The calculations used r2SCAN+D3(BJ) as implemented in VASP 6.6.1. They were carried out for 9 crystals that contain tellurium. The table gives the resulting minimum direct gap and effective electron mass. The mean atomic mass was taken from the formula. The calculations do not affect it.

| crystal | minimum direct gap (eV) | electron mass (mₑ) | mean atomic mass (u) |
|---|---|---|---|
| As2Te2Se (R-3m) | 0.65 | 0.100 | 97 |
| Bi3SbTe4Se2 (Pm) | 0.44 | 0.107 | 142 |
| In8Te3Se3S2 (Pm) | 0.71 | 0.121 | 100 |
| Ga4TeSeS2 (P3m1) | 0.84 | 0.187 | 69 |
| Bi4Te3S3 (R3m) | 0.55 | 0.241 | 131 |
| InSiTe3 (P-31m) | 0.96 | 0.276 | 105 |
| TeI (C2/m) | 1.17 | 0.320 | 127 |
| W2TeS3 (C2/m) | 1.48 | 0.559 | 99 |
| TeCl2 (rutile) | 1.11 | 0.655 | 66 |

Where the effective electron mass is larger, the minimum direct gap is mostly larger too. Bi4Te3S3 does not fit this pattern when set beside In8Te3Se3S2. Its effective electron mass is larger, 0.241 mₑ against 0.121 mₑ. Its minimum direct gap is smaller, 0.55 eV against 0.71 eV. Split the table into the 4 crystals that contain selenium and the others. The mean effective electron mass is 0.129 mₑ in the first group. It is 0.410 mₑ in the second. TeCl2 has the largest effective electron mass of the table, 0.655 mₑ. As2Te2Se has the smallest, 0.100 mₑ.